## The Poisson's ratio, transverse speed of sound and Young's modulus of crystals of space group Amm2 from calculation

Using UPET 0.3.1, I obtained the Poisson's ratio, transverse speed of sound and Young's modulus of 8 crystals of space group Amm2 at the PET-OMat-S level. These calculated values are listed in the table.

| crystal | Poisson's ratio | transverse speed of sound (km/s) | Young's modulus (GPa) |
|---|---|---|---|
| TiVSi4 | 0.254 | 4.43 | 209.20 |
| GaIn3N4 | 0.284 | 3.12 | 163.43 |
| FeCuBC | 0.333 | 2.94 | 160.70 |
| GaIn3P4 | 0.275 | 2.72 | 84.20 |
| Zr2CoAg | 0.397 | 1.77 | 68.60 |
| GaIn3As4 | 0.275 | 2.25 | 67.81 |
| Cd4TeSeS2 | 0.354 | 1.69 | 39.04 |
| CuAg3Au2Sn2 | 0.435 | 1.00 | 32.47 |

- Crystals with a higher transverse speed of sound tend to have a lower Poisson's ratio, although the trend is not strict.
- This does not hold for FeCuBC and GaIn3As4. Although FeCuBC has the higher transverse speed of sound (2.94 km/s against 2.25 km/s), its Poisson's ratio (0.333) is higher than that of GaIn3As4 (0.275).
- The mean Poisson's ratio is 0.278 among the 3 crystals that contain indium and 0.355 among those that do not.
- At 0.435, the Poisson's ratio of CuAg3Au2Sn2 is the highest in the table. The lowest Poisson's ratio, 0.254, belongs to TiVSi4.